## Values of band gaps for crystals that contain barium

Below are 15 crystals that contain barium with their band gaps. The values come from calculations with DD-r2SCANH, run in VASP. Before these calculations, all crystal structures had been relaxed with HSE06. The mean atomic mass was not calculated with the other values. It is taken from the formula.

| crystal | mean atomic mass (u) | band gap (eV) |
|---|---|---|
| BaSrScNbO6 (R3) | 45.88 | 5.1 |
| BaTiO3 (P4mm) | 46.64 | 3.7 |
| BaSrScSbO6 (R3) | 48.77 | 6.6 |
| BaMoO4 (I4_1/a) | 49.55 | 7.0 |
| Ba2ZrTiO6 (Fm-3m) | 50.97 | 4.3 |
| BaCaSn2O6 (P4/mmm) | 51.08 | 4.1 |
| BaSrZn2O4 (Amm2) | 52.46 | 4.9 |
| BaZrO3 (cubic perovskite) | 55.31 | 5.4 |
| BaSrScBiO6 (R3) | 57.49 | 4.4 |
| Ba2TaAlO6 (Fm-3m) | 57.86 | 6.0 |
| BaZnO2 (R-3m) | 58.68 | 5.1 |
| BaZnO2 (Cmcm) | 58.68 | 4.9 |
| Ba2ScTaO6 (Fm-3m) | 59.66 | 5.3 |
| Ba2LaTaO6 (C2/m) | 69.05 | 5.9 |
| BaTaNO2 (P4mm) | 72.86 | 3.0 |

No clear link between band gap and mean atomic mass appears in these data.